Calculated band gap and mean nearest-neighbour distance for crystals that contain rubidium

The table below lists band gap and mean nearest-neighbour distance for 14 crystals that contain rubidium, calculated with PBEsol in GPAW.

| crystal | structure | band gap (eV) | mean nearest-neighbour distance (Å) |
|---|---|---|---|
| RbK3Se2 | P6/mmm | 0.0 | 3.4181 |
| Rb2TeCl6 | Fm-3m | 2.4 | 2.7690 |
| Rb2KCrF6 | Fm-3m | 2.4 | 2.2090 |
| RbScS2 | R-3m | 1.6 | 2.7545 |
| Rb2Li2AsBr | R3m | 0.2 | 2.9620 |
| Rb2NiF6 | Fm-3m | 1.8 | 2.0563 |
| Rb2NiO2 | I4/mmm | 0.9 | 2.1532 |
| Rb4TiSe4 | P-43m | 2.2 | 2.8459 |
| RbMgSb | P4/nmm | 1.1 | 3.1715 |
| Rb2KAsCl3F3 | Fmm2 | 3.4 | 2.4690 |
| RbVCuN2 | P-4m2 | 0.0 | 2.1629 |
| RbZn2AsSe | I-4m2 | 0.0 | 2.5639 |
| Rb2Pd3Se4 | Fddd | 0.9 | 2.7077 |
| Rb2CdI4 | I4/mmm | 1.6 | 3.1209 |

No clear link between band gap and mean nearest-neighbour distance appears in these data.